The table lists the density, density of states near the Fermi level and volume per atom of 8 crystals of space group P3m1 that contain sulfur, calculated with r2SCAN+D3(BJ) in VASP. Unlike the other columns, the mean atomic mass comes directly from the formula, not from the calculations.

<table>
<tr><th>crystal</th><th>density (g/cm³)</th><th>DOS within 0.2 eV of the Fermi level (states/eV per atom)</th><th>volume per atom (Å³)</th><th>mean atomic mass (u)</th></tr>
<tr><td>PtTeS</td><td>9.44</td><td>0.22</td><td>20.80</td><td>118.25</td></tr>
<tr><td>VReTe3S</td><td>7.93</td><td>0.99</td><td>22.76</td><td>108.67</td></tr>
<tr><td>HfWTeS3</td><td>7.44</td><td>0.40</td><td>21.79</td><td>97.69</td></tr>
<tr><td>Ta2SnSe4S2</td><td>6.90</td><td>0.53</td><td>23.02</td><td>95.62</td></tr>
<tr><td>TaWMoS6</td><td>6.59</td><td>0.25</td><td>18.28</td><td>72.57</td></tr>
<tr><td>ReSnSeS3</td><td>6.38</td><td>0.36</td><td>20.83</td><td>80.01</td></tr>
<tr><td>TaNbSeS3</td><td>6.16</td><td>0.83</td><td>20.16</td><td>74.83</td></tr>
<tr><td>HfTaSnS6</td><td>5.77</td><td>0.25</td><td>21.45</td><td>74.50</td></tr>
</table>

In most cases, the mean atomic mass is higher where the density is higher. Compared with TaNbSeS3, TaWMoS6 has a higher density, 6.59 g/cm³ against 6.16 g/cm³, and nevertheless a lower mean atomic mass, 72.57 u against 74.83 u. Comparing TaNbSeS3 with TaWMoS6, the former has the heavier atoms yet the lower density. The difference in volume per atom, 20.16 Å³ versus 18.28 Å³, explains this. At the extremes of density lie PtTeS, with 9.44 g/cm³, and HfTaSnS6, with 5.77 g/cm³. Crystals that contain tellurium, 3 in number, average 8.27 g/cm³ in density, while the rest average 6.36 g/cm³.

The calculations leave open whether every crystal listed can be made. A number of them have not been realised outside computation.